## Maximum gap near the Fermi level and change in volume per atom in aluminium-doped crystals

For 9 aluminium-doped crystals, the table gives the maximum gap near the Fermi level and change in volume per atom as calculated with PBEsol in VASP.

```
crystal    crystal structure                                                                 defect  max. gap near the Fermi level (eV)  change in volume (%)
BN                  wurtzite                                             Al-doped, cell of 48 atoms                               4.941                  2.91
MgZnO2                  Amm2                                             Al-doped, cell of 24 atoms                               1.613                  1.09
SiC                 wurtzite                                             Al-doped, cell of 36 atoms                               2.089                  0.91
MgZnSe2                   Cm  Al-doped, +0.8% biaxial strain in the (10-10) plane, cell of 32 atoms                               1.489                  0.81
GaP              zinc blende                                             Al-doped, cell of 32 atoms                               1.461                  0.16
Sc2GaN3                P-3m1                                             Al-doped, cell of 24 atoms                               0.588                 -0.83
Cs2SiSe4                C2/m                                             Al-doped, cell of 28 atoms                               1.621                 -0.90
ScGa2InO6              P-3m1                                             Al-doped, cell of 30 atoms                               2.218                 -0.96
LiTaO3                   R3c                                             Al-doped, cell of 40 atoms                               3.176                 -1.05
```

We see no clear link between the maximum gap near the Fermi level and the change in volume per atom here. The maximum gap near the Fermi level is largest for Al-doped BN and smallest for Al-doped Sc2GaN3: 4.941 eV against 0.588 eV.